Each row of the table is one of 18 films with (100) faces. The columns hold work function and density of states near the Fermi level. These were obtained from calculations with LDA in GPAW. The structures used here come from a prior relaxation with PBEsol.

```
crystal          crystal structure                     film  work function (eV)  DOS within 0.2 eV of the Fermi level (states/eV per atom)
TiIrO4(100)                   Cmmm                   12.8 Å               6.272                                                      0.458
CoNiSi4(100)                     –   8 Å, Co at the surface               5.163                                                      0.406
CoNi2PtSi8(100)                  –   8 Å, Pt at the surface               4.994                                                      0.150
V3B4(100)                     Immm                    4.4 Å               4.968                                                      0.578
Ta2AsP(100)                   Imm2                   10.1 Å               4.912                                                      0.456
TiWSi2Ge2(100)                  C2                    4.2 Å               4.868                                                      0.601
Pd2SiGe(100)                  P2_1                    4.9 Å               4.745                                                      0.322
MoP2(100)                   Cmc2_1                    9.4 Å               4.686                                                      0.575
V2W5Si5Ge3(100)                  –    8 Å, V at the surface               4.669                                                      0.747
WMoSi4(100)                   Cmmm                    9.0 Å               4.539                                                      0.464
Ti2Si3Ge(100)                   C2                    6.3 Å               4.447                                                      0.662
TaW(100)                         –  10 Å, Ta at the surface               4.271                                                      1.237
Nb3B2(100)                  P4/mbm                    6.2 Å               4.186                                                      0.849
HfTiSi2(100)                     –   7 Å, Ti at the surface               4.049                                                      0.605
TiTa2W3(100)                     –  10 Å, Ti at the surface               4.002                                                      1.230
ZrTiSi2(100)                Pmn2_1                    7.4 Å               3.983                                                      0.608
Ti2SiGe(100)                  C2/m                    4.4 Å               3.915                                                      0.499
LiZr(100)                   P4/nmm                    7.5 Å               3.208                                                      0.969
```

The work function ranges from 3.208 eV for LiZr(100) to 6.272 eV for TiIrO4(100). Crystals with a larger work function mostly have a lower density of states near the Fermi level. The tendency does not hold for every pair. For V2W5Si5Ge3(100), the work function is larger than for Ti2SiGe(100) (4.669 eV and 3.915 eV), but the density of states near the Fermi level is higher (0.747 states/eV per atom and 0.499 states/eV per atom). A further exception concerns TiWSi2Ge2(100) and WMoSi4(100). Of the two, TiWSi2Ge2(100) has the larger work function: 4.868 eV compared with 4.539 eV. Yet the density of states near the Fermi level of TiWSi2Ge2(100) is higher than that of WMoSi4(100): 0.601 states/eV per atom compared with 0.464 states/eV per atom. The work function is almost equal for HfTiSi2(100) (4.049 eV) and TiTa2W3(100) (4.002 eV). The density of states near the Fermi level, however, is 0.605 states/eV per atom for the first and 1.230 states/eV per atom for the second.